Below are maximum gap near the Fermi level and distance to the site's neighbours of 14 point defects in crystals that contain selenium, calculated with r2SCAN using the unnamed code.

```
crystal	crystal structure	defect	max. gap near the Fermi level (eV)	mean distance to neighbours (Å)
Cu2ZnSnSe4	I-4	Zr-doped, cell of 40 atoms	0.345	2.5613
BeCdHgSe3	P3m1	Al-doped, cell of 24 atoms	0.375	2.5037
GaCuSe2	I-42d	6.25% Tl	0.410	2.6627
CdAg2SnSeS3	Cm	Pb-doped, cell of 32 atoms	0.687	2.8580
Cd5Se4S	Imm2	25% Br	0.781	2.8969
Pb2TeSe	P-1	P-doped, cell of 32 atoms	0.809	2.9539
Pb6Te2Se3S	C2/m	11.1% Cl	0.848	3.2263
WTeSe	–	Nb-doped, sheet, cell of 36 atoms	1.302	2.6795
WMoSe2S2	–	As-doped, sheet, cell of 36 atoms	1.548	2.5513
MoSeS	–	Cl-doped, sheet, cell of 36 atoms	1.606	2.5083
In2Se3	–	I-doped, sheet, cell of 30 atoms	1.637	3.1462
Li2CdGeSe4	I-42m	Zn-doped, cell of 40 atoms	1.854	2.4921
In2SeS2	I4_1md	Po-doped, cell of 40 atoms	1.887	2.8863
MgCdSe2	P3m1	I-doped, cell of 36 atoms	1.898	3.0069
```

Maximum gap near the Fermi level does not follow distance to the site's neighbours in any clear way here. Of all entries, Pb6Te2Se3S with 11.1% Cl has the largest distance to the site's neighbours (3.2263 Å) and Zn-doped Li2CdGeSe4 the smallest (2.4921 Å).